## Computed density and mean nearest-neighbour distance for crystals of two elements

The table lists density and mean nearest-neighbour distance for 14 crystals of two elements, calculated with PET-MAD-S 1.6 in UPET 0.3.1. The mass column is derived from the formula alone.

| crystal | density (g/cm³) | mean atomic mass (u) | mean nearest-neighbour distance (Å) |
|---|---|---|---|
| YTe (rock salt) | 6.17 | 108 | 3.08 |
| Si3Sn (Fm-3m) | 4.77 | 51 | 2.84 |
| Zr2Si (P-62m) | 5.86 | 70 | 2.79 |
| SrPd5 (P6/mmm) | 9.25 | 103 | 2.76 |
| ZnPt3 (Cu3Au type) | 18.28 | 163 | 2.75 |
| Zr5Si3 (P6_3/mcm) | 5.80 | 68 | 2.75 |
| WMo3 (R-3m) | 12.34 | 118 | 2.74 |
| CaGa2 (I4_1/amd) | 4.42 | 60 | 2.73 |
| TiW7 (P-4m2) | 17.14 | 167 | 2.59 |
| Ge5Pb3 (P3m1) | 7.08 | 123 | 2.59 |
| NbNi3 (Pmmn) | 9.26 | 67 | 2.51 |
| PtSi (rock salt) | 11.75 | 112 | 2.51 |
| PtGe (zinc blende) | 10.31 | 134 | 2.41 |
| Ge4C (Imma) | 5.41 | 61 | 2.26 |

Sorting by density gives no recognisable pattern in mean nearest-neighbour distance.